Below are maximum atomic spin moment and distance to the site's neighbours for 8 point defects in crystals that contain nitrogen. All values come from PBEsol calculations run in the unnamed code.

```json
[
  {"crystal": "TiNbCN", "crystal structure": "P-6m2", "defect": "16.7% Mn", "max. spin moment of an atom (μB)": 2.4, "mean distance to neighbours (Å)": 2.04},
  {"crystal": "AlN", "crystal structure": "zinc blende", "defect": "Mn-doped, cell of 54 atoms", "max. spin moment of an atom (μB)": 3.1, "mean distance to neighbours (Å)": 1.95},
  {"crystal": "BN", "crystal structure": "wurtzite", "defect": "Fe-doped, cell of 72 atoms", "max. spin moment of an atom (μB)": 3.3, "mean distance to neighbours (Å)": 1.81},
  {"crystal": "TiCrN2", "crystal structure": "R-3m", "defect": "W-doped, cell of 28 atoms", "max. spin moment of an atom (μB)": 1.9, "mean distance to neighbours (Å)": 2.12},
  {"crystal": "Mg2InSbN4", "crystal structure": "Pmn2_1", "defect": "Au-doped, cell of 32 atoms", "max. spin moment of an atom (μB)": 0.2, "mean distance to neighbours (Å)": 2.27},
  {"crystal": "Mg3N2", "crystal structure": "P6_3/mmc", "defect": "C-doped, cell of 70 atoms", "max. spin moment of an atom (μB)": 0.5, "mean distance to neighbours (Å)": 2.09},
  {"crystal": "MgScGaSnN4", "crystal structure": "Pm", "defect": "Si-doped, +3.6% biaxial strain in the (100) plane, cell of 32 atoms", "max. spin moment of an atom (μB)": 0.2, "mean distance to neighbours (Å)": 2.45},
  {"crystal": "Hf3N4", "crystal structure": "I-43d", "defect": "Cr-doped, cell of 28 atoms", "max. spin moment of an atom (μB)": 1.8, "mean distance to neighbours (Å)": 2.27}
]
```

The distance to the site's neighbours ranges from 1.81 Å for Fe-doped BN to 2.45 Å for Si-doped MgScGaSnN4. Distance to the site's neighbours and maximum atomic spin moment mostly change in opposite directions, with larger distances to the site's neighbours going along with smaller maximum atomic spin moments. Compare W-doped TiCrN2 and C-doped Mg3N2. With 2.12 Å, the distance to the site's neighbours of W-doped TiCrN2 is larger than the 2.09 Å of C-doped Mg3N2, yet its maximum atomic spin moment, 1.9 μB, is larger than 0.5 μB. Splitting the table by whether the crystals contain magnesium gives a mean distance to the site's neighbours of 2.27 Å for those 3 and 2.04 Å for the others.